For 6 crystals of space group P4_2/mmc, the table reports the elastic constant C12, elastic constant C11 and density as calculated with PBEsol in CP2K.

<table>
<tr><th>crystal</th><th>C12 (GPa)</th><th>C11 (GPa)</th><th>density (g/cm³)</th></tr>
<tr><td>PtS</td><td>62.9</td><td>209</td><td>10.19</td></tr>
<tr><td>PtSe</td><td>55.6</td><td>155</td><td>10.44</td></tr>
<tr><td>PdS</td><td>54.8</td><td>153</td><td>6.16</td></tr>
<tr><td>PdSe</td><td>50.3</td><td>112</td><td>7.01</td></tr>
<tr><td>NiSe</td><td>30.3</td><td>139</td><td>6.17</td></tr>
<tr><td>SnSe</td><td>16.3</td><td>35</td><td>5.24</td></tr>
</table>

The table places PtSe at the top in density with 10.44 g/cm³ and SnSe at the bottom with 5.24 g/cm³. As a rule, the elastic constant C12 is higher where the density is higher, with some exceptions. PtSe runs against this trend. Its density is higher than that of PtS (10.44 g/cm³ against 10.19 g/cm³), yet its elastic constant C12 is lower (55.6 GPa against 62.9 GPa). In the series NiSe 6.17 g/cm³, PdSe 7.01 g/cm³, PtSe 10.44 g/cm³, one element moves down its group of the periodic table, and the density rises at each step.